## Elastic constant C12 and density of states near the Fermi level of crystals that contain platinum

This table holds calculated elastic constant C12 and density of states near the Fermi level of 9 crystals that contain platinum. Method: r2SCAN, program: GPAW. Unlike the other columns, mean atomic mass needs no calculation beyond the formula.

| crystal | structure | C12 (GPa) | mean atomic mass (u) | DOS within 0.2 eV of the Fermi level (states/eV per atom) |
|---|---|---|---|---|
| AuPt3 | Cu3Au type | 210.6 | 195.6 | 0.969 |
| CoPt3 | Cu3Au type | 200.1 | 161.0 | 0.737 |
| MnPt3 | Cu3Au type | 179.8 | 160.0 | 0.716 |
| YPt2 | cubic Laves | 133.9 | 159.7 | 0.518 |
| LaPt2 | cubic Laves | 120.8 | 176.4 | 0.380 |
| Al2Pt | antifluorite | 116.0 | 83.0 | 0.373 |
| BaPt2 | cubic Laves | 88.7 | 175.8 | 0.469 |
| LiMgPtSn | F-43m | 82.2 | 86.3 | 0.258 |
| Li2AlPt | F-43m | 75.8 | 59.0 | 0.327 |

The highest elastic constant C12 belongs to AuPt3 (210.6 GPa), the lowest to Li2AlPt (75.8 GPa). A higher elastic constant C12 is mostly found in crystals whose density of states near the Fermi level is higher. BaPt2 does not fit this trend. Its density of states near the Fermi level is higher than that of LaPt2 (0.469 states/eV per atom against 0.380 states/eV per atom), yet its elastic constant C12 is lower (88.7 GPa against 120.8 GPa).